### Computed maximum zone-centre phonon frequency without LO shift and density across crystals that contain arsenic

Calculations with CHGNet 0.3.0 in the chgnet package give the maximum zone-centre phonon frequency without LO shift and density of 7 crystals that contain arsenic, collected in the table below. The column for mean atomic mass is the exception here: it is read off the formula, not computed.

| crystal | structure | max. phonon at Γ, no LO shift (cm⁻¹) | mean atomic mass (u) | density (g/cm³) |
|---|---|---|---|---|
| Ga2AsP | R3m | 235.6 | 61 | 4.620 |
| ZnGeAs2 | I-42d | 166.2 | 72 | 5.027 |
| In2AsP | P-4m2 | 207.0 | 84 | 4.972 |
| InNi2AsO6 | R3 | 594.1 | 40 | 6.235 |
| AlAsO4 | I-4 | 887.5 | 28 | 2.706 |
| Ga2AsP | P3m1 | 259.3 | 61 | 4.612 |
| AlInAs2 | R3m | 200.9 | 73 | 4.606 |

AlAsO4 tops the list for maximum zone-centre phonon frequency without LO shift with 887.5 cm⁻¹, while ZnGeAs2 comes last with 166.2 cm⁻¹. By and large, the higher the mean atomic mass, the lower the maximum zone-centre phonon frequency without LO shift.

Not every pair fits. With a mean atomic mass of 84 u, In2AsP is ahead of ZnGeAs2 at 72 u, but its maximum zone-centre phonon frequency without LO shift of 207.0 cm⁻¹ is higher than the 166.2 cm⁻¹ of ZnGeAs2. On average, the maximum zone-centre phonon frequency without LO shift comes to 234.0 cm⁻¹ for the 3 crystals that contain phosphorus, and to 462.2 cm⁻¹ for the rest.